# Exercise: density and Fermi velocity for a set of crystals that contain lanthanum

The table below lists the density and Fermi velocity of 11 crystals that contain lanthanum, all calculated with PBEsol in the unnamed plane-wave code.

| crystal | structure | density (g/cm³) | mean Fermi velocity (×10⁵ m/s) |
|---|---|---|---|
| La2CuPd | P4/mmm | 7.965 | 3.9 |
| La3Sc | Imm2 | 6.058 | 2.2 |
| La2InSi | Amm2 | 6.200 | 2.3 |
| LaAl | Cmcm | 4.890 | 2.2 |
| LaAlGa | P-6m2 | 5.484 | 4.1 |
| LaH2 | fluorite | 5.344 | 5.1 |
| LaZrN2 | R-3m | 7.528 | 7.4 |
| LaTiPt2 | Heusler | 12.199 | 3.2 |
| LaSn3 | Cu3Au type | 7.760 | 6.2 |
| LaLu | WC type | 8.389 | 2.6 |
| LaMnZn2 | P4/mmm | 7.362 | 3.7 |

Looking down the density column, the values run from 4.890 g/cm³ for LaAl up to 12.199 g/cm³ for LaTiPt2. The Fermi velocity does not follow the density in any obvious way here.